## Computed transverse speed of sound, Poisson's ratio and maximum zone-centre phonon frequency without LO shift for crystals that contain iron

For 6 crystals that contain iron, the transverse speed of sound, Poisson's ratio and maximum zone-centre phonon frequency without LO shift were calculated with SevenNet-0 using SevenNet 0.13.0 and are given below.

| crystal | structure | transverse speed of sound (km/s) | Poisson's ratio | max. phonon at Γ, no LO shift (cm⁻¹) |
|---|---|---|---|---|
| MnFe2Ni | P3m1 | 3.620 | 0.295 | 403.29 |
| FeCo4 | C2/m | 2.629 | 0.354 | 244.16 |
| TiNbFe4 | F-43m | 2.612 | 0.329 | 326.44 |
| MnFeCoNi5 | Pmmm | 2.585 | 0.332 | 290.71 |
| MnFeNi5Pt | Immm | 2.317 | 0.350 | 267.65 |
| Fe2Sb2O7 | C2/m | 2.173 | 0.333 | 814.23 |

The highest maximum zone-centre phonon frequency without LO shift belongs to Fe2Sb2O7 (814.23 cm⁻¹), the lowest to FeCo4 (244.16 cm⁻¹). In most cases, the Poisson's ratio is lower where the maximum zone-centre phonon frequency without LO shift is higher. The trend does not hold for Fe2Sb2O7 and TiNbFe4. Although the maximum zone-centre phonon frequency without LO shift of Fe2Sb2O7 is higher (814.23 cm⁻¹ versus 326.44 cm⁻¹), its Poisson's ratio, 0.333, is higher than that of TiNbFe4, 0.329.